Crystals of space group Imm2: density, formation energy and mean nearest-neighbour distance

The table below lists the density, formation energy and mean nearest-neighbour distance of 8 crystals of space group Imm2, calculated with MACE-MPA-0 in MACE.

<table>
<tr><th>crystal</th><th>density (g/cm³)</th><th>formation energy (eV/atom)</th><th>mean nearest-neighbour distance (Å)</th></tr>
<tr><td>SrAl2SnO6</td><td>5.4</td><td>-2.6167</td><td>1.97</td></tr>
<tr><td>RbInPdO3</td><td>6.6</td><td>-0.9497</td><td>2.13</td></tr>
<tr><td>Sc2GeTe3Se</td><td>5.2</td><td>-0.9062</td><td>2.78</td></tr>
<tr><td>Zn2CdSe3</td><td>5.2</td><td>-0.6884</td><td>2.52</td></tr>
<tr><td>Ba2Ge3</td><td>5.0</td><td>-0.4722</td><td>2.87</td></tr>
<tr><td>GaIn2N3</td><td>6.5</td><td>-0.1168</td><td>2.04</td></tr>
<tr><td>MgSc3</td><td>2.7</td><td>0.0308</td><td>3.17</td></tr>
<tr><td>ZrSi3Ge5Pb</td><td>5.0</td><td>0.1983</td><td>2.48</td></tr>
</table>

The density is highest for RbInPdO3 and lowest for MgSc3, at 6.6 g/cm³ and 2.7 g/cm³ respectively. A larger mean nearest-neighbour distance mostly goes with a lower density in this table. An exception: RbInPdO3 has a larger mean nearest-neighbour distance than SrAl2SnO6 (2.13 Å and 1.97 Å), but the density of RbInPdO3, 6.6 g/cm³, is higher than that of SrAl2SnO6, 5.4 g/cm³.